This table holds change in volume per atom and distance to the site's neighbours of 7 gallium-doped crystals. None of it is measured. I calculated everything with LDA in Quantum ESPRESSO.

| crystal | crystal structure | defect | change in volume (%) | mean distance to neighbours (Å) |
|---|---|---|---|---|
| InAs | zinc blende | Ga-doped, cell of 32 atoms | -1.2 | 2.462 |
| GeO2 | P4_2/mnm | Ga-doped, cell of 24 atoms | 1.2 | 1.935 |
| AlInO3 | R3c | Ga-doped, cell of 40 atoms | -1.1 | 2.029 |
| MgZnCd2O4 | P3m1 | Ga-doped, cell of 32 atoms | -1.7 | 1.863 |
| Sc2AlN3 | Cmcm | Ga-doped, cell of 24 atoms | 0.8 | 2.181 |
| Zn3BeCd4Te8 | Pm | Ga-doped, cell of 32 atoms | 1.0 | 2.725 |
| Al2O3 | C2/m | Ga-doped, cell of 30 atoms | 0.8 | 1.822 |

Ga-doped GeO2 has the largest change in volume per atom in the table, 1.2 %. Ga-doped MgZnCd2O4 has the smallest, -1.7 %. There is no obvious link between the distance to the site's neighbours and the change in volume per atom in these data.